For 9 crystals of space group Imm2 we have calculated the shear modulus, density and minimum optical phonon frequency with PBEsol, and the runs were done in VASP. The results are tabulated below.

| crystal | shear modulus (GPa) | density (g/cm³) | min. optical phonon at Γ (cm⁻¹) |
|---|---|---|---|
| Cd5TeSe2S2 | 15.9 | 5.439 | 33.42 |
| Al2SeS2 | 20.6 | 2.943 | 51.03 |
| In3Sb2As | 22.3 | 5.661 | 38.47 |
| In5Sb3As2 | 22.5 | 5.662 | 27.54 |
| AgSi2P3 | 41.1 | 3.723 | 49.34 |
| AuSi2P3 | 46.0 | 5.063 | 46.49 |
| InB2Sb2As | 54.8 | 6.068 | 60.44 |
| TiWAs2 | 91.7 | 9.853 | 139.70 |
| Si4SnC5 | 158.4 | 4.278 | 150.58 |

Minimum optical phonon frequency and shear modulus broadly go together here: a higher minimum optical phonon frequency usually comes with a higher shear modulus. Compare Al2SeS2 and In5Sb3As2. Although Al2SeS2 has the higher minimum optical phonon frequency (51.03 cm⁻¹, with 27.54 cm⁻¹ for In5Sb3As2), its shear modulus is lower, at 20.6 GPa against 22.5 GPa. For minimum optical phonon frequency, the extremes are Si4SnC5 at 150.58 cm⁻¹ and In5Sb3As2 at 27.54 cm⁻¹, the former being the highest and the latter the lowest in the set.